### Point defects in crystals that contain sulfur: calculated change in volume per atom, maximum gap near the Fermi level and distance to the site's neighbours

We calculated the change in volume per atom, maximum gap near the Fermi level and distance to the site's neighbours for 17 point defects in crystals that contain sulfur and collected the results in the table below. The method was LDA, and the program was CP2K.

```
crystal	crystal structure	defect	change in volume (%)	max. gap near the Fermi level (eV)	mean distance to neighbours (Å)
ZnS	zinc blende	Cu-doped, cell of 32 atoms	-0.8	1.9	2.2453
MgHgS2	R3m	Al-doped, +1.5% biaxial strain in the (0001) plane, cell of 28 atoms	-0.8	0.7	2.2730
MoSeS	R3m	25% Cl	-2.0	0.5	2.4715
ZnCu2GeS4	I-42m	In-doped, cell of 40 atoms	2.3	0.2	2.4816
Ga2SeS	R3m	12.5% Cd	0.7	0.5	2.5000
MoS2	R3m	12.5% As	-1.1	0.4	2.5127
Cd4Se3S	Pm	16.7% As	-0.4	0.2	2.5602
GaS	R-3m	Bi-doped, cell of 52 atoms	1.8	1.0	2.6017
SnS2	Fd-3m	Se-doped, cell of 24 atoms	1.0	0.8	2.6607
ZrSnSe3S	P3m1	Cl-doped, cell of 24 atoms	-0.3	0.2	2.6707
Mo4Te6SeS	Pm	8.33% Sb	-1.8	0.3	2.7067
SnSeS	P3m1	Cl-doped, −1.2% biaxial strain in the (0001) plane, cell of 27 atoms	1.3	0.7	2.7656
ZrSeS	C2/m	Br-doped, cell of 36 atoms	0.8	0.4	2.7813
Sn3SeS5	P3m1	20% Cl	2.9	0.2	2.8020
Sb2SeSI2	Pmc2_1	Te-doped, cell of 24 atoms	1.9	1.0	2.8853
Sn2SeS3	P3m1	8.33% I	5.3	0.5	3.0000
InSbTe2S	R3m	Br-doped, cell of 35 atoms	2.4	0.3	3.0629
```

Of all the crystals, Br-doped InSbTe2S had the largest distance to the site's neighbours (3.0629 Å), while Cu-doped ZnS had the smallest (2.2453 Å). When we sorted the crystals by distance to the site's neighbours, the change in volume per atom mostly rose along with it: where the distance to the site's neighbours was larger, the change in volume per atom was usually larger too. The trend did not hold for every pair. Mo4Te6SeS with 8.33% Sb had the larger distance to the site's neighbours (2.7067 Å against 2.4816 Å), yet its change in volume per atom (-1.8 %) was smaller than that of In-doped ZnCu2GeS4 (2.3 %). With a distance to the site's neighbours of 2.4715 Å, MoSeS with 25% Cl was almost level with In-doped ZnCu2GeS4 at 2.4816 Å. The change in volume per atom, however, was -2.0 % for MoSeS with 25% Cl and 2.3 % for In-doped ZnCu2GeS4.